The density and mean nearest-neighbour distance of crystals of space group Imm2 that contain arsenic

For 9 crystals of space group Imm2 that contain arsenic, the table gives the density and mean nearest-neighbour distance as PBEsol calculations in VASP 6.6.1 yield them. Unlike the other columns, the mean atomic mass needs no calculation, since the formula fixes it.

```
crystal       density (g/cm³)  mean atomic mass (u)  mean nearest-neighbour distance (Å)
Sr4Au4Bi2AsP             8.72                 138.5                                 2.86
Ga2InSb2As               5.58                  95.5                                 2.55
Ga2In3SbAs4              5.54                  90.5                                 2.57
Al2In5As6N               5.29                  78.0                                 2.49
Ga2In3As3P2              5.17                  77.1                                 2.47
GaIn2AsN2                6.40                  67.0                                 2.11
Ga5As4N                  5.50                  66.2                                 2.26
Al3Ga2As5                4.33                  59.5                                 2.45
Al4BSb2As3               4.20                  58.7                                 2.38
```

Of all entries, Sr4Au4Bi2AsP shows the highest density (8.72 g/cm³), while Al4BSb2As3 shows the lowest (4.20 g/cm³). The mean atomic mass and the density mostly rise together in this table.

Ga2In3SbAs4 and GaIn2AsN2 run against this trend: Ga2In3SbAs4 has the higher mean atomic mass (90.5 u against 67.0 u), yet its density is lower, 5.54 g/cm³ against 6.40 g/cm³. The volume per atom explains why Ga2In3SbAs4 is less dense than GaIn2AsN2 although its atoms are heavier: 27.14 Å³ for Ga2In3SbAs4, against 17.40 Å³ for GaIn2AsN2. Averaged over the 3 crystals that contain aluminium, the density comes to 4.61 g/cm³, compared with 6.15 g/cm³ for the rest. Some of these crystals exist only on paper, and calculations of this kind do not show whether all of them can be made.